### Computed volumes per atom of crystals that contain antimony

Calculated volumes per atom for 11 crystals that contain antimony are given in the table. The calculations used r2SCAN as implemented in VASP. For clarity, the mean atomic mass is derived from the formula and is not a calculated result.

```
crystal            mean atomic mass (u)  volume per atom (Å³)
In2SbAs (P-4m2)                     107                31.804
Ga4InSb5 (R3m)                      100                30.114
GaInSbAs (Ima2)                      95                28.722
Ga2InSb2As (Imm2)                    95                28.672
PtSb (P6_3/mmc)                     158                24.614
LaOs4Sb12 (Im-3)                    139                24.166
Zn2SbBr (R-3m)                       83                23.570
AlGa6Sb4N3 (R3m)                     70                20.867
AlGa2SbN2 (P3m1)                     53                16.386
AlB3Sb2N2 (Cm)                       41                13.083
FeRuSb2O6 (R3)                       50                12.956
```

At the upper end of the volume per atom values is In2SbAs with 31.804 Å³. At the lower end is FeRuSb2O6 with 12.956 Å³. On the whole, the volume per atom follows the mean atomic mass: where the mean atomic mass is higher, the volume per atom is usually larger too. One departure from the trend: PtSb has a higher mean atomic mass than Ga4InSb5 (158 u versus 100 u), while its volume per atom is smaller (24.614 Å³ versus 30.114 Å³). LaOs4Sb12 and GaInSbAs do not follow the tendency either. For LaOs4Sb12 the mean atomic mass is higher (139 u, as opposed to 95 u for GaInSbAs), whereas its volume per atom is smaller, 24.166 Å³ compared with 28.722 Å³. For the 4 crystals that contain indium, the volume per atom averages 29.828 Å³. The remaining crystals average 19.377 Å³.